Calculated density, mean nearest-neighbour distance and formation energy for crystals that contain sodium

For 14 crystals that contain sodium, the table reports the density, mean nearest-neighbour distance and formation energy. These are calculated values: SevenNet 0.13.0 was used with SevenNet-0 throughout. The mean atomic mass in the table is not a result of the calculations. It follows directly from the chemical formula.

| crystal | density (g/cm³) | mean nearest-neighbour distance (Å) | formation energy (eV/atom) | mean atomic mass (u) |
|---|---|---|---|---|
| Na6BiP (P-6m2) | 2.8 | 2.986 | −0.323 | 47.24 |
| NaLiNb2Se6 (R32) | 4.6 | 2.624 | −0.710 | 68.96 |
| Na2HgS2 (I4/mmm) | 3.9 | 2.565 | −0.774 | 62.14 |
| KNa3Se2 (C2/m) | 2.4 | 2.932 | −1.025 | 44.34 |
| Na2Li2SeS (R3m) | 2.2 | 2.716 | −1.117 | 28.48 |
| CsRbNa2H4O4 (Cm) | 2.6 | 1.502 | −1.302 | 27.70 |
| Na2YAuCl6 (Fm-3m) | 3.0 | 2.865 | −1.519 | 54.46 |
| NaAsF6 (R-3) | 3.0 | 1.844 | −2.342 | 26.49 |
| Na4Ta3SbO12 (P-1) | 6.5 | 2.080 | −2.422 | 47.43 |
| NaZr2BiO6 (P4mm) | 5.7 | 2.121 | −2.531 | 51.04 |
| CsNaTa2O6 (Amm2) | 7.5 | 2.097 | −2.547 | 61.38 |
| NaSc2AgO4 (C2/m) | 4.7 | 2.191 | −2.548 | 35.60 |
| NaLaHfTiO6 (F-43m) | 6.3 | 2.138 | −3.126 | 48.43 |
| NaLaZr2O6 (Pmm2) | 5.0 | 2.149 | −3.130 | 44.03 |

Of all crystals in the table, Na6BiP has the highest formation energy (−0.323 eV/atom) and NaLaZr2O6 the lowest (−3.130 eV/atom). Crystals with a higher density mostly have a lower formation energy, though not in every case. Not every pair follows the trend. NaLiNb2Se6, whose density is higher than that of CsRbNa2H4O4 (4.6 g/cm³ versus 2.6 g/cm³), has a formation energy of −0.710 eV/atom, which is higher than the −1.302 eV/atom found for CsRbNa2H4O4. A further exception is Na6BiP compared with Na2Li2SeS: Na6BiP has the higher density (2.8 g/cm³ against 2.2 g/cm³), yet its formation energy of −0.323 eV/atom is higher than the −1.117 eV/atom found for Na2Li2SeS. The 7 crystals that contain oxygen have a mean formation energy of −2.515 eV/atom, and the others one of −1.116 eV/atom.